## On the density, band gap and volume per atom of crystals of space group Cm that contain sulfur

In this section we turn to 15 crystals of space group Cm that contain sulfur, whose density, band gap and volume per atom were calculated with LDA using VASP 6.6.1 and are set out in the table below.

| crystal | density (g/cm³) | band gap (eV) | volume per atom (Å³) |
|---|---|---|---|
| MgZn2S3 | 3.5 | 2.348 | 19.709 |
| Zn3SeS2 | 4.8 | 1.711 | 19.632 |
| Re2SeS3 | 8.5 | 0.000 | 17.790 |
| Mg7Te5SeS | 3.7 | 2.019 | 29.605 |
| ZnCd2SeS2 | 5.2 | 0.874 | 23.096 |
| Pt3Se4S2 | 9.7 | 0.000 | 18.454 |
| ZnHg2SeS2 | 7.2 | 0.000 | 23.558 |
| ZnSn2SeS2 | 5.5 | 0.182 | 22.639 |
| Ge2Sb2SeS4 | 4.9 | 0.000 | 22.439 |
| Bi2Sb2Te2Se3S | 7.1 | 0.371 | 27.652 |
| Hg7Te5S2 | 8.1 | 0.000 | 30.817 |
| ZrHf2TeSeS4 | 6.2 | 0.161 | 23.150 |
| Zn5CdTe2Se3S | 5.6 | 0.803 | 23.798 |
| Zn5CdSe3S3 | 5.1 | 1.041 | 20.983 |
| Cd6TeSe2S3 | 5.5 | 0.235 | 26.527 |

The band gap and the density tend to run in opposite directions: where the band gap is larger, the density is mostly lower. The tendency does not hold everywhere. Compared with Ge2Sb2SeS4, Bi2Sb2Te2Se3S has the larger band gap (0.371 eV against 0.000 eV) but a density that is higher, 7.1 g/cm³ against 4.9 g/cm³.